The table collects calculated degree of spin polarisation near the Fermi level and maximum atomic spin moment for 10 crystals that contain tantalum. The method was r2SCAN, and the program VASP. The geometries were not relaxed with the method used here but beforehand with PBE. The mean atomic mass is not a result of the calculations. It follows directly from the chemical formula.

| crystal | structure | degree of spin polarisation (%) | max. spin moment of an atom (μB) | mean atomic mass (u) |
|---|---|---|---|---|
| TaV2MoSe6 | R3 | 17 | 2.15 | 85.3 |
| TaNbCoRu5 | Pmm2 | 16 | 1.38 | 104.8 |
| TiTaO4 | I-4m2 | 85 | 0.68 | 48.8 |
| TaCoW | P3m1 | 32 | 1.56 | 141.2 |
| TaMnP2 | P-3m1 | 26 | 2.73 | 74.5 |
| TaRuO4 | Cmmm | 74 | 0.88 | 57.7 |
| TaNbCo4 | F-43m | 14 | 1.47 | 84.9 |
| LaTaVO6 | P312 | 100 | 1.03 | 51.9 |
| Ba2TaRuO6 | P4/mmm | 77 | 0.83 | 65.3 |
| Ta3VCrC5 | R3m | 1 | 2.34 | 70.6 |

There is a tendency for maximum atomic spin moment and degree of spin polarisation near the Fermi level to run in opposite directions: a larger maximum atomic spin moment generally comes with a lower degree of spin polarisation near the Fermi level. The tendency has exceptions. One is TaMnP2, which has a larger maximum atomic spin moment than TaNbCo4 (2.73 μB against 1.47 μB) but a degree of spin polarisation near the Fermi level of 26 %, higher than the 14 % of TaNbCo4. Averaged over the 4 crystals that contain oxygen, the maximum atomic spin moment is 0.85 μB. Over the remaining crystals it is 1.94 μB. The largest maximum atomic spin moment in the table belongs to TaMnP2, at 2.73 μB, and the smallest to TiTaO4, at 0.68 μB.